### Crystals that contain sulfur, calculated volume per atom and density

The table lists the volume per atom and density of 12 crystals that contain sulfur, calculated with rev-vdW-DF2 in Quantum ESPRESSO. Mean atomic mass comes from the formula alone, not from the calculations.

```
crystal       structure  mean atomic mass (u)  volume per atom (Å³)  density (g/cm³)
HS          zinc blende                 16.53                10.623             2.58
TiS2               R-3m                 37.33                20.672             3.00
Mo3SnS8           P-6m2                 55.25                18.971             4.84
ZrSeS              P2/m                 67.42                23.960             4.67
ZrW2MoS8          P-6m2                 67.61                18.928             5.93
W2Mo2SeS7          P3m1                 71.91                18.260             6.54
Si2PbS               Cm                 73.86                24.853             4.93
GePbS3           P2_1/c                 75.20                24.881             5.02
Ti2Sn2Se7S         P3m1                 76.50                23.911             5.31
ZrHf2Se5S            Cm                 97.24                24.783             6.51
Bi4Te4SO           P2/m                139.44                29.842             7.76
Bi4SeS             P3m1                157.83                30.081             8.71
```

Volume per atom ranges from 10.623 Å³ for HS to 30.081 Å³ for Bi4SeS. On the whole, sorting by mean atomic mass also sorts by volume per atom, with some departures.

The tendency fails for W2Mo2SeS7 and TiS2. Although W2Mo2SeS7 has the higher mean atomic mass (71.91 u against 37.33 u), its volume per atom is smaller (18.260 Å³ against 20.672 Å³). Likewise, Ti2Sn2Se7S and Si2PbS do not follow the trend. Of the two, Ti2Sn2Se7S has the higher mean atomic mass (76.50 u against 73.86 u), while its volume per atom, 23.911 Å³, is smaller than the 24.853 Å³ of Si2PbS.